A table of crystals that contain antimony with their formation energy and density

The table below lists the formation energy and density of 11 crystals that contain antimony, all calculated with r2SCAN in GPAW.

| crystal | formation energy (eV/atom) | density (g/cm³) |
|---|---|---|
| Ga2SbP (P-4m2) | −0.303 | 5.0 |
| SnSb (zinc blende) | 0.243 | 5.0 |
| In3BSb2As2 (Amm2) | 0.023 | 5.7 |
| AlGaInSb3 (P1) | −0.242 | 5.2 |
| ZnSnSb2 (I-42d) | −0.114 | 5.7 |
| AlGa4Sb3As2 (Imm2) | −0.327 | 5.2 |
| Al4SbAs2P (Amm2) | −0.525 | 3.6 |
| InBSb2 (P3m1) | 0.358 | 5.9 |
| V3BiSb (R-3m) | −0.037 | 8.7 |
| CaCd2Sb2 (P-3m1) | −0.586 | 5.9 |
| Rh2Sb (antifluorite) | −0.383 | 10.0 |

The density is highest for Rh2Sb, at 10.0 g/cm³, and lowest for Al4SbAs2P, at 3.6 g/cm³. Knowing the density of a crystal in this table tells us little about its formation energy. Averaged over the 3 crystals that contain aluminium, the density is 4.7 g/cm³, compared with 6.5 g/cm³ for the remaining crystals.